## Effective hole mass, effective electron mass and band gap of crystals that contain cadmium

We report the effective hole mass, effective electron mass and band gap of 6 crystals that contain cadmium. The values were obtained from WC calculations in SIESTA. The crystal structures had been relaxed beforehand with a different method, PBEsol. Unlike the other columns, the mean atomic mass was not calculated but taken from the formula.

| crystal | structure | hole mass (mₑ) | mean atomic mass (u) | electron mass (mₑ) | band gap (eV) |
|---|---|---|---|---|---|
| Cs2CdPbCl6 | P4/mmm | 0.24 | 79.81 | 0.365 | 1.097 |
| MgZn2CdO4 | P3m1 | 0.53 | 41.43 | 0.147 | 0.514 |
| Ga2CdGeN4 | I-4 | 0.30 | 47.56 | 0.127 | 0.951 |
| Zn4CdSe5 | R3m | 0.31 | 76.88 | 0.091 | 0.952 |
| MgCd4Te2Se3 | R3m | 0.21 | 96.61 | 0.074 | 0.404 |
| ZnCdHgTe3 | Imm2 | 0.09 | 126.86 | 0.036 | 0.407 |

A larger band gap generally goes with a larger effective electron mass, although not in every case. The tendency does not hold for Zn4CdSe5 and MgZn2CdO4. Although Zn4CdSe5 has a larger band gap, 0.952 eV compared with 0.514 eV, its effective electron mass of 0.091 mₑ is smaller than the 0.147 mₑ of MgZn2CdO4.